### Calculated change in volume per atom, distance to the site's neighbours and gap between filled and empty levels for carbon-doped crystals

Here are the change in volume per atom, distance to the site's neighbours and gap between filled and empty levels for 7 carbon-doped crystals. All values were calculated with PBE+D3(BJ), using VASP.

\begin{tabular}{lrrrrr}
\hline
crystal & crystal structure & defect & change in volume (\%) & mean distance to neighbours (Å) & gap between filled and empty levels (eV) \\
\hline
AlN & rock salt & C-doped, cell of 32 atoms & 1.08 & 2.022 & 0.000 \\
InAlN2 & P3m1 & C-doped, cell of 48 atoms & 0.50 & 2.222 & 0.000 \\
Al2SeS & P-6m2 & C-doped, cell of 32 atoms & -2.96 & 2.000 & 0.000 \\
Al3NO3 & R-3m & C-doped, cell of 28 atoms & 1.39 & 1.961 & 0.000 \\
Si3N4 & P6\_3/m & C-doped, cell of 28 atoms & 1.43 & 1.813 & 0.385 \\
Ge3N4 & P6\_3/m & C-doped, cell of 28 atoms & 1.18 & 1.919 & 0.523 \\
AsPN2F4 & Cm & C-doped, cell of 24 atoms & 1.32 & 1.783 & 1.044 \\
\hline
\end{tabular}

The smallest distance to the site's neighbours belongs to C-doped AsPN2F4, at 1.783 Å. The largest belongs to C-doped InAlN2, at 2.222 Å. There is a general tendency for the gap between filled and empty levels to fall as the distance to the site's neighbours rises, though not in every case.

This does not hold for C-doped Ge3N4 and C-doped Si3N4. Although C-doped Ge3N4 has a larger distance to the site's neighbours, 1.919 Å against 1.813 Å, its gap between filled and empty levels of 0.523 eV is larger than the 0.385 eV of C-doped Si3N4. Taking the 4 crystals that contain aluminium on their own, their distance to the site's neighbours averages 2.051 Å, against 1.838 Å for the rest.